What follows is a table of longitudinal speed of sound, lattice parameter a and minimum direct gap for 16 crystals with the wurtzite structure, all of it calculated with PBEsol in the unnamed code.

```json
[
  {"crystal": "CdTe", "longitudinal speed of sound (km/s)": 3.191, "a (Å)": 4.5829, "minimum direct gap (eV)": 0.688},
  {"crystal": "CdSe", "longitudinal speed of sound (km/s)": 3.566, "a (Å)": 4.3020, "minimum direct gap (eV)": 0.539},
  {"crystal": "CdS", "longitudinal speed of sound (km/s)": 4.168, "a (Å)": 4.1239, "minimum direct gap (eV)": 1.093},
  {"crystal": "ZnSe", "longitudinal speed of sound (km/s)": 4.370, "a (Å)": 3.9763, "minimum direct gap (eV)": 1.283},
  {"crystal": "LaN", "longitudinal speed of sound (km/s)": 4.451, "a (Å)": 4.1152, "minimum direct gap (eV)": 1.389},
  {"crystal": "AlAs", "longitudinal speed of sound (km/s)": 5.763, "a (Å)": 4.0036, "minimum direct gap (eV)": 1.717},
  {"crystal": "ZnO", "longitudinal speed of sound (km/s)": 5.885, "a (Å)": 3.2300, "minimum direct gap (eV)": 0.704},
  {"crystal": "GaP", "longitudinal speed of sound (km/s)": 6.096, "a (Å)": 3.8331, "minimum direct gap (eV)": 1.289},
  {"crystal": "MgS", "longitudinal speed of sound (km/s)": 6.257, "a (Å)": 4.0277, "minimum direct gap (eV)": 3.306},
  {"crystal": "SiGe", "longitudinal speed of sound (km/s)": 6.311, "a (Å)": 3.9007, "minimum direct gap (eV)": 0.403},
  {"crystal": "GaN", "longitudinal speed of sound (km/s)": 7.364, "a (Å)": 3.1826, "minimum direct gap (eV)": 1.875},
  {"crystal": "MgO", "longitudinal speed of sound (km/s)": 7.704, "a (Å)": 3.3025, "minimum direct gap (eV)": 3.359},
  {"crystal": "AlP", "longitudinal speed of sound (km/s)": 7.867, "a (Å)": 3.8612, "minimum direct gap (eV)": 2.328},
  {"crystal": "GeC", "longitudinal speed of sound (km/s)": 8.125, "a (Å)": 3.2184, "minimum direct gap (eV)": 2.887},
  {"crystal": "AlN", "longitudinal speed of sound (km/s)": 10.511, "a (Å)": 3.1138, "minimum direct gap (eV)": 4.095},
  {"crystal": "BN", "longitudinal speed of sound (km/s)": 16.056, "a (Å)": 2.5410, "minimum direct gap (eV)": 8.212}
]
```

As a rule of thumb, the longitudinal speed of sound and the lattice parameter a pull in opposite directions here: where the longitudinal speed of sound is higher, the lattice parameter a tends to be smaller. The rule does not hold for SiGe compared with ZnO. Its longitudinal speed of sound is higher (6.311 km/s versus 5.885 km/s), but its lattice parameter a is larger (3.9007 Å versus 3.2300 Å). MgS and ZnSe also go against the trend. With 6.257 km/s, the longitudinal speed of sound of MgS is higher than the 4.370 km/s of ZnSe, but its lattice parameter a is larger, at 4.0277 Å compared with 3.9763 Å. The 4 crystals that contain nitrogen have a mean longitudinal speed of sound of 9.595 km/s, the others one of 5.775 km/s. Here only one element changes, going down a group, and the longitudinal speed of sound drops at each step: CdS 4.168 km/s, CdSe 3.566 km/s, CdTe 3.191 km/s. The longitudinal speeds of sound range from 3.191 km/s for CdTe up to 16.056 km/s for BN.